# Computed density, lattice parameter c, mean nearest-neighbour distance and formation energy of selected crystals of space group Cmcm that contain arsenic

Below are the density, lattice parameter c, mean nearest-neighbour distance and formation energy of 9 crystals of space group Cmcm that contain arsenic. The values are results of PBEsol calculations carried out with GPAW.

```
crystal   density (g/cm³)  c (Å)  mean nearest-neighbour distance (Å)  formation energy (eV/atom)
Al3Sb2As             5.18  6.211                                2.695                       −0.08
AlAs                 4.67  5.248                                2.620                       −0.23
K2AgAs               3.75  5.959                                2.952                       −0.38
K2NiAs2              3.71  5.693                                2.710                       −0.40
Na2PdAs2             4.52  5.649                                2.702                       −0.41
K2AuAs               5.05  6.164                                2.922                       −0.49
V3AsP2               5.90  6.322                                2.387                       −0.77
CdAgAsO4             6.38  6.980                                1.868                       −0.98
NaAsF4               2.47  7.359                                1.901                       −2.29
```

- Of all crystals in the table, NaAsF4 has the largest lattice parameter c, at 7.359 Å. AlAs has the smallest, at 5.248 Å.
- For most crystals in the table, a larger lattice parameter c corresponds to a lower formation energy.
- The trend is broken by Al3Sb2As and Na2PdAs2. With 6.211 Å, Al3Sb2As has a larger lattice parameter c than Na2PdAs2 with 5.649 Å, but the formation energy of Al3Sb2As (−0.08 eV/atom) is higher than that of Na2PdAs2 (−0.41 eV/atom).